Computed values for crystals of space group R-3: band gap and density

Calculations with r2SCAN in VASP 6.6.1 give the band gap and density of the 8 crystals of space group R-3 listed in the table below.

```
crystal     band gap (eV)  density (g/cm³)
YScB2S6               2.1             2.80
CrGeO3                0.8             4.52
RbSn2N3O12            3.3             4.63
La2YGaO6              4.9             6.52
In2O3                 1.8             6.81
La3Ni2                0.0             7.00
La3Pd2                0.0             7.43
La3Pt2                0.0             9.60
```

If we separate the 4 crystals that contain oxygen from the rest, the mean band gap is 2.7 eV in the first group and 0.5 eV in the second. A larger band gap mostly goes together with a lower density in this table, although some crystals depart from this. Exceptions exist, and La2YGaO6 and YScB2S6 provide one. Although La2YGaO6 has the larger band gap of the two, 4.9 eV against 2.1 eV, its density of 6.52 g/cm³ is higher than that of YScB2S6, 2.80 g/cm³.

Calculations of this kind do not show whether all of these crystals can be made, and some of them exist only on paper.